Table of band gap and effective hole mass for crystals that contain oxygen

I calculated the band gap and effective hole mass of 6 crystals that contain oxygen with LDA (VWN), using FLEUR MaX-R8.1, and the values are collected in the table below. The crystal structures I started from were relaxed with PBEsol.

\begin{tabular}{lrr}
\hline
crystal & band gap (eV) & hole mass (mₑ) \\
\hline
LaScO3 (P3m1) & 3.5 & 2.0 \\
ZnO (zinc blende) & 0.6 & 0.4 \\
AgAu3O2 (R-3m) & 0.8 & 0.3 \\
MgGeO2 (R-3m) & 1.0 & 0.5 \\
BaO2 (I4/mmm) & 2.1 & 2.6 \\
LaAlGa2O6 (R3) & 3.0 & 1.9 \\
\hline
\end{tabular}

I see a general trend: a larger band gap usually comes with a larger effective hole mass. An exception I noticed is LaScO3: its band gap of 3.5 eV is above the 2.1 eV of BaO2, but its effective hole mass, 2.0 mₑ, is smaller than the 2.6 mₑ I get for BaO2. The spread in band gap is set by LaScO3, at 3.5 eV, and ZnO, at 0.6 eV.